The 14 films that contain molybdenum below are listed with their density of states near the Fermi level and surface energy, computed by PBEsol in the unnamed code.

| crystal | crystal structure | film | DOS within 0.2 eV of the Fermi level (states/eV per atom) | surface energy (J/m²) |
|---|---|---|---|---|
| MoB4(110) | Immm | 7.6 Å | 0.262 | 2.3 |
| MoSiC2(11-20) | P3m1 | 9.3 Å | 0.391 | 2.2 |
| Mo3P2C(10-10) | R32 | 6.2 Å | 0.664 | 2.5 |
| TiMo6(110) | C2/m | 8.6 Å | 0.911 | 3.3 |
| TiMo3N2(010) | Imm2 | 8.4 Å | 0.606 | 2.2 |
| VMo4Si2Ge(101) | I4/mcm | 10.8 Å | 0.820 | 2.4 |
| Ba2MoO4(001) | I4/mmm | 6.7 Å | 0.488 | 0.5 |
| TiAl4Mo(001) | C2/m | 18.1 Å | 0.498 | 1.9 |
| Mo2C(10-10) | P-31m | 9.0 Å | 0.860 | 3.5 |
| TaMoCN(11-20) | P-6m2 | 10.8 Å | 0.460 | 1.5 |
| Ti2MoGe2(101) | P4/mbm | 12.3 Å | 0.652 | 2.3 |
| BaMo3Se3(0001) | P6_3/m | 11.2 Å | 0.628 | 1.0 |
| CoMo(101) | P4/mmm | 4.3 Å | 1.339 | 2.8 |
| TaW3Mo(010) | Fmm2 | 6.7 Å | 0.864 | 3.4 |

The surface energy is highest for Mo2C(10-10) and lowest for Ba2MoO4(001), at 3.5 J/m² and 0.5 J/m² respectively. A higher density of states near the Fermi level mostly goes with a higher surface energy in these crystals. Counter to this, BaMo3Se3(0001) combines a higher density of states near the Fermi level than MoB4(110) (0.628 states/eV per atom against 0.262 states/eV per atom) with a lower surface energy (1.0 J/m² against 2.3 J/m²).